For 10 oxygen-doped crystals, the table lists the substitution energy and maximum gap near the Fermi level as computed with r2SCAN. I ran all calculations in GPAW.

```json
[
  {"crystal": "BN", "crystal structure": "wurtzite", "defect": "O-doped, cell of 36 atoms", "substitution energy (eV)": 3.452, "max. gap near the Fermi level (eV)": 5.62},
  {"crystal": "SiGe5N8", "crystal structure": "Pm", "defect": "O-doped, cell of 28 atoms", "substitution energy (eV)": -0.154, "max. gap near the Fermi level (eV)": 2.25},
  {"crystal": "Si3N4", "crystal structure": "I-43d", "defect": "O-doped, cell of 28 atoms", "substitution energy (eV)": 1.282, "max. gap near the Fermi level (eV)": 4.37},
  {"crystal": "Si2GeN4", "crystal structure": "R3m", "defect": "O-doped, cell of 28 atoms", "substitution energy (eV)": -0.112, "max. gap near the Fermi level (eV)": 2.30},
  {"crystal": "AlBN2", "crystal structure": "Pm", "defect": "O-doped, cell of 32 atoms", "substitution energy (eV)": -1.137, "max. gap near the Fermi level (eV)": 2.11},
  {"crystal": "Sr2BrN", "crystal structure": "R-3m", "defect": "O-doped, cell of 28 atoms", "substitution energy (eV)": -2.721, "max. gap near the Fermi level (eV)": 2.22},
  {"crystal": "Zn4Si3GeN8", "crystal structure": "P1", "defect": "O-doped, cell of 32 atoms", "substitution energy (eV)": 0.139, "max. gap near the Fermi level (eV)": 3.19},
  {"crystal": "GeN2", "crystal structure": "Pa-3", "defect": "O-doped, cell of 24 atoms", "substitution energy (eV)": -0.800, "max. gap near the Fermi level (eV)": 1.25},
  {"crystal": "YScAlInN4", "crystal structure": "Cm", "defect": "O-doped, cell of 32 atoms", "substitution energy (eV)": -2.158, "max. gap near the Fermi level (eV)": 1.82},
  {"crystal": "Sn3N4", "crystal structure": "P31c", "defect": "O-doped, cell of 28 atoms", "substitution energy (eV)": -2.264, "max. gap near the Fermi level (eV)": 0.41}
]
```

O-doped BN shows the largest maximum gap near the Fermi level in the table, 5.62 eV, while O-doped Sn3N4 shows the smallest, 0.41 eV. In general, the substitution energy is higher where the maximum gap near the Fermi level is larger, although the trend is not strict. An exception: O-doped Sr2BrN has a larger maximum gap near the Fermi level than O-doped GeN2 (2.22 eV against 1.25 eV), yet its substitution energy of -2.721 eV is lower than the -0.800 eV of O-doped GeN2. O-doped SiGe5N8 and O-doped Sr2BrN have nearly the same maximum gap near the Fermi level (2.25 eV and 2.22 eV) but clearly different substitution energies (-0.154 eV and -2.721 eV). The defects are treated as neutral, and each energy assumes that atoms are exchanged with the pure elements.